The values of band gap and c-axis lattice thermal conductivity at 300 K in this table are calculated, not measured. They come from PBEsol runs in VASP for 9 crystals of space group I-4m2 that contain sulfur.

| crystal | band gap (eV) | c-axis lattice thermal conductivity at 300 K (W/(m K)) |
|---|---|---|
| MgHg2S3 | 0.5 | 1 |
| Cd3Te2S | 0.5 | 3 |
| Zn2CdS3 | 1.6 | 10 |
| Mg2CdS3 | 2.4 | 6 |
| Hg3TeS2 | 0.0 | 0 |
| Zn3SeS2 | 1.7 | 14 |
| ZnCd2SeS2 | 0.9 | 4 |
| Be8Se5S3 | 2.3 | 59 |
| MgZn2Se2S | 1.8 | 8 |

- The largest band gap here is 2.4 eV, for Mg2CdS3. The smallest is 0.0 eV, for Hg3TeS2.
- Where the band gap is larger, the c-axis lattice thermal conductivity at 300 K is mostly higher too.
- Compare Mg2CdS3 with Zn3SeS2. The band gap of Mg2CdS3 is larger, at 2.4 eV versus 1.7 eV. Its c-axis lattice thermal conductivity at 300 K, at 6 W/(m K) versus 14 W/(m K), is lower all the same.